Table of surface energy, work function and net spin moment per atom, films with (100) faces

Calculations with PBEsol in the unnamed code gave the surface energy, work function and net spin moment per atom shown here. The set covers 10 films with (100) faces.

```
crystal,crystal structure,film,surface energy (J/m²),work function (eV),net moment per atom (μB)
VMnO4(100),Cmmm,6.3 Å,0.64,6.15,0.578
VO2(100),Pnma,18.5 Å,0.47,5.68,0.333
MgFeF4(100),Cmmm,13.3 Å,0.51,5.39,0.667
FeNi(100),C2/m,8.1 Å,2.33,5.02,1.660
CrNi3(100),I4/mmm,3.5 Å,2.85,4.92,0.616
MnP(100),Pnma,10.3 Å,2.92,4.90,0.752
Ti3Cr2N5(100),C2/m,8.4 Å,2.61,4.56,0.393
Fe3CoNi3(100),Imm2,4.9 Å,2.73,4.38,1.715
KMnCoAs2(100),I-4m2,3.8 Å,1.02,4.28,0.911
Fe2B(100),I4/mcm,10.0 Å,3.75,3.75,1.212
```

The work function spans from 3.75 eV for Fe2B(100) to 6.15 eV for VMnO4(100). A higher surface energy usually goes with a smaller work function in this table.

The trend fails for CrNi3(100) against KMnCoAs2(100). Surface energy: 2.85 J/m² and 1.02 J/m². Work function: 4.92 eV and 4.28 eV. The work function of CrNi3(100) is larger despite the higher surface energy. The same break in the trend appears for MnP(100) and Fe3CoNi3(100). The surface energy of MnP(100) (2.92 J/m²) is higher than that of Fe3CoNi3(100) (2.73 J/m²). Even so, the work function of MnP(100) (4.90 eV) is larger than that of Fe3CoNi3(100) (4.38 eV).